Films that contain tellurium: band gap, mean nearest-neighbour distance and density of states near the Fermi level

For 13 films that contain tellurium, the table gives the band gap, mean nearest-neighbour distance and density of states near the Fermi level as calculated in VASP at the PBEsol level.

```
crystal         crystal structure                     film  band gap (eV)  mean nearest-neighbour distance (Å)  DOS within 0.2 eV of the Fermi level (states/eV per atom)
LaTe(001)               rock salt                    6.4 Å           0.00                                3.187                                                        0.5
ZrTe(010)                    Pnma                    9.3 Å           0.00                                2.811                                                        0.7
Te6Se(10-11)                    –  15 Å, Se at the surface           0.00                                2.750                                                        0.5
CrAgTe2(11-20)              P-3m1                    4.2 Å           0.00                                2.684                                                        0.5
ReTe2(001)                      –  13 Å, Te at the surface           0.00                                2.626                                                        0.6
PtTe(10-11)                  R-3m                   10.1 Å           0.00                                2.571                                                        0.6
NiTe(10-10)             NiAs type                    6.9 Å           0.00                                2.541                                                        0.5
Ce2TeN(001)                     –   12 Å, N at the surface           0.00                                2.518                                                        3.4
V2Te2S(11-20)               P-6m2                    3.8 Å           0.00                                2.475                                                        0.9
Pt6Te5S(010)                   Cm                   11.7 Å           0.00                                2.470                                                        0.4
TaReTe2S2(110)               Imm2                    5.1 Å           0.00                                2.455                                                        0.8
Pt3TeSe4S(010)                 Cm                    7.6 Å           0.00                                2.420                                                        0.5
CuBiTeO(100)               P4/nmm                    4.0 Å           0.00                                2.263                                                        0.1
```

Sorting the rows by density of states near the Fermi level leaves the mean nearest-neighbour distance without any recognisable pattern. The mean nearest-neighbour distance ranges from 2.263 Å for CuBiTeO(100) to 3.187 Å for LaTe(001).